## Calculated mean nearest-neighbour distance and transverse speed of sound across crystals of space group C2/m

For 13 crystals of space group C2/m, we calculated mean nearest-neighbour distance and transverse speed of sound with PET-OMat-S as implemented in UPET 0.3.1, and the results are collected below.

| crystal | mean nearest-neighbour distance (Å) | transverse speed of sound (km/s) |
|---|---|---|
| FeNiB8 | 1.76 | 5.3 |
| TaGaO4 | 1.91 | 3.1 |
| AlIn2Cu3O6 | 1.92 | 3.0 |
| Hf2TiNbO8 | 2.04 | 3.6 |
| Ta2Nb3N5 | 2.17 | 2.9 |
| Ti2Ta3C5 | 2.19 | 4.1 |
| LiFeS2 | 2.36 | 3.0 |
| Si5Sn | 2.40 | 3.9 |
| Fe3Ni2Pd | 2.49 | 2.6 |
| MnCdS2 | 2.65 | 2.0 |
| TaNb2W3 | 2.77 | 2.1 |
| Hf2Ta3 | 2.88 | 1.4 |
| Pb2SeS | 3.04 | 1.8 |

The largest mean nearest-neighbour distance in the table belongs to Pb2SeS (3.04 Å), the smallest to FeNiB8 (1.76 Å). For most of these crystals, a larger mean nearest-neighbour distance goes along with a lower transverse speed of sound. The tendency does not hold for Si5Sn and AlIn2Cu3O6. The mean nearest-neighbour distance is 2.40 Å for Si5Sn and 1.92 Å for AlIn2Cu3O6, while the transverse speed of sound is 3.9 km/s and 3.0 km/s respectively, so the transverse speed of sound of Si5Sn is higher.